### Computed minimum direct gap and volume per atom of crystals that contain rubidium

The table lists 11 crystals that contain rubidium with their minimum direct gap and volume per atom. We calculated these values with WC, using GPAW.

```
crystal          structure  minimum direct gap (eV)  volume per atom (Å³)
RbBiTe2               R-3m                      1.2                  37.7
Rb2SnBr6             Fm-3m                      1.1                  33.6
Rb3BrO               Pm-3m                      0.5                  32.5
Rb2PdBr6             Fm-3m                      0.4                  30.7
RbLaS2                R-3m                      2.7                  29.7
RbBiS2                R-3m                      1.6                  28.0
Rb2PdCl6             Fm-3m                      1.2                  26.5
Rb2KBiF6             Fm-3m                      4.8                  21.5
RbBrO3                 R3m                      3.6                  17.9
Rb2SiF6              Fm-3m                      7.3                  16.8
RbNbO3    cubic perovskite                      1.9                  13.0
```

A larger volume per atom usually goes with a smaller minimum direct gap in this set. The trend does not hold for RbBiTe2 and Rb2PdBr6. RbBiTe2 has a volume per atom of 37.7 Å³, which is larger than the 30.7 Å³ of Rb2PdBr6. Its minimum direct gap of 1.2 eV is still larger than the 0.4 eV of Rb2PdBr6. Rb2SiF6 has the largest minimum direct gap in the table, at 7.3 eV. Rb2PdBr6 has the smallest, at 0.4 eV.